Refractive index at 589 nm with excitons and exciton binding energy for a set of crystals that contain oxygen

For 16 crystals that contain oxygen we calculated the refractive index at 589 nm with excitons and exciton binding energy with HSE06+BSE, using VASP, and collected the results in the table below. The crystal structures were relaxed beforehand with a different method, PBEsol. The mean atomic mass in the table is not a result of the calculations. It follows directly from the formula.

| crystal | refractive index at 589 nm, with excitons | mean atomic mass (u) | binding energy of the lowest direct exciton (eV) |
|---|---|---|---|
| SiO2 (I-42d) | 1.518 | 20.03 | 1.48 |
| SiO2 (P4_12_12) | 1.524 | 20.03 | 1.38 |
| SiO2 (C222_1) | 1.550 | 20.03 | 1.35 |
| Mg2GeO4 (I-42d) | 1.746 | 26.46 | 0.76 |
| TiZnO3 (R-3) | 2.421 | 32.25 | 0.42 |
| MgHfAl2O6 (R3) | 1.974 | 35.28 | 0.76 |
| SrTiO3 (R3c) | 2.473 | 36.70 | 0.49 |
| MgSc2HfO6 (R3) | 2.105 | 38.87 | 0.98 |
| BaMg2O3 (Immm) | 2.016 | 38.99 | 0.51 |
| BaSrTi2O6 (Imm2) | 2.466 | 41.67 | 0.38 |
| HfTiO4 (P2_1/m) | 1.978 | 48.39 | 1.19 |
| KLiTa2O6 (R3) | 2.231 | 50.39 | 0.61 |
| MgTa2O6 (C2/m) | 2.095 | 53.58 | 1.25 |
| KTaO3 (R-3) | 1.950 | 53.61 | 1.65 |
| ZrHfO4 (P2_1/m) | 1.856 | 55.62 | 0.97 |
| HfSnO4 (P2_1/m) | 1.837 | 60.20 | 0.90 |

SrTiO3 has the highest refractive index at 589 nm with excitons in the table, at 2.473. The lowest refractive index at 589 nm with excitons belongs to SiO2 (I-42d), at 1.518. Across the table, a larger exciton binding energy tends to go with a lower refractive index at 589 nm with excitons. Compare MgTa2O6 with Mg2GeO4. Although MgTa2O6 has the larger exciton binding energy (1.25 eV, against 0.76 eV), its refractive index at 589 nm with excitons of 2.095 is higher than the 1.746 of Mg2GeO4. Averaging the refractive index at 589 nm with excitons over the 3 crystals that contain silicon gives 1.531. The same average over the other crystals gives 2.088.